## Crystals of space group P3m1 that contain sulfur: effective hole masses

The table holds 15 crystals of space group P3m1 that contain sulfur. It lists their effective hole masses. VASP was used to compute these with r2SCAN+D3(BJ). Before these calculations, the structures had been relaxed with PBE+D3(BJ). Unlike the other values, the mean atomic mass is not computed. It comes from the formula alone.

| crystal | hole mass (mₑ) | mean atomic mass (u) |
|---|---|---|
| Ga4TeSeS2 | 0.27 | 68.7 |
| GaIn3Se2S2 | 0.30 | 79.5 |
| GaIn3Se3S | 0.25 | 85.4 |
| SnSeS | 0.74 | 76.6 |
| Ga4Tl4Se5S3 | 0.34 | 99.2 |
| Sn4SeS7 | 0.57 | 64.9 |
| GaInS2 | 0.36 | 62.2 |
| Ga4In4Se5S3 | 0.30 | 76.8 |
| Ga3InSe3S | 0.30 | 74.1 |
| ZnPbSeS | 0.34 | 95.9 |
| Al2Ga5InS8 | 0.67 | 48.4 |
| In4Te2SeS | 0.17 | 103.2 |
| Ga3InS4 | 0.41 | 56.5 |
| Ga3InSeS3 | 0.38 | 62.4 |
| Al3Ga5Se6S2 | 0.44 | 60.5 |

SnSeS has the largest effective hole mass in the table, at 0.74 mₑ. In4Te2SeS has the smallest, at 0.17 mₑ. The effective hole mass mostly falls as the mean atomic mass grows. A few crystals may break this pattern. An exception: SnSeS has a mean atomic mass of 76.6 u, above the 62.2 u of GaInS2. Its effective hole mass, 0.74 mₑ, is larger than the 0.36 mₑ of GaInS2. Compare also Ga4Tl4Se5S3 with Ga4TeSeS2. The mean atomic mass is higher for Ga4Tl4Se5S3, at 99.2 u against 68.7 u. The effective hole mass does not follow. For Ga4Tl4Se5S3 it is 0.34 mₑ, and for Ga4TeSeS2 it is 0.27 mₑ, so it is larger for Ga4Tl4Se5S3. A similar mean atomic mass does not mean a similar effective hole mass. SnSeS and Ga4In4Se5S3 show this. Their mean atomic masses are 76.6 u and 76.8 u, their effective hole masses 0.74 mₑ and 0.30 mₑ.